I calculated the electron affinity, ionisation energy and minimum direct gap of 15 films that contain oxygen with PBEsol+D3(BJ), using SIESTA, and the values are collected below. The calculations start from structures previously relaxed with PBE.

```
crystal           crystal structure    film  electron affinity (eV)  ionisation energy (eV)  minimum direct gap (eV)
MgBe3O4(010)                     Cm   4.3 Å                   2.054                   5.849                     3.87
Al2O3(0001)                    R-3c   4.4 Å                   2.227                   5.738                     3.51
SiGeO4(001)                    P2_1  14.3 Å                   5.360                   7.923                     2.58
Mg2ZnO3(010)                   Immm   4.3 Å                   2.479                   4.976                     2.50
LiAlO2(11-20)                  R-3m   4.2 Å                   2.845                   5.323                     2.48
MgPbO2(100)                  P4/nmm   6.4 Å                   3.308                   5.409                     2.16
LaSO(110)                      Cmce   8.1 Å                   1.624                   3.569                     2.03
MgZn3O4(11-20)                 P3m1   8.2 Å                   4.062                   5.854                     1.79
SnSiO4(100)                 P-42_1m   6.8 Å                   5.785                   7.576                     1.79
MgZn2CdO4(11-20)               P3m1   6.7 Å                   4.344                   5.868                     1.53
GaInO3(100)                    C2/m  12.9 Å                   5.174                   6.663                     1.52
AlInHgO4(11-20)                 R3m   6.7 Å                   4.941                   5.984                     1.04
Zn3GeO4(11-20)                  R3m   6.8 Å                   4.380                   5.264                     0.94
AlInCdO4(11-20)                 R3m   5.0 Å                   4.717                   5.548                     0.89
GeSnO4(100)                  Pmn2_1   9.3 Å                   6.335                   6.499                     0.16
```

As a tendency, I see a larger electron affinity in the crystals whose ionisation energy is higher. MgBe3O4(010) and Zn3GeO4(11-20) go against this. MgBe3O4(010) has the higher ionisation energy of the two (5.849 eV against 5.264 eV), but its electron affinity of 2.054 eV is smaller than the 4.380 eV of Zn3GeO4(11-20). For MgBe3O4(010) the ionisation energy is 5.849 eV and the electron affinity 2.054 eV. For MgZn3O4(11-20) the ionisation energy is similar at 5.854 eV, but the electron affinity is clearly different at 4.062 eV.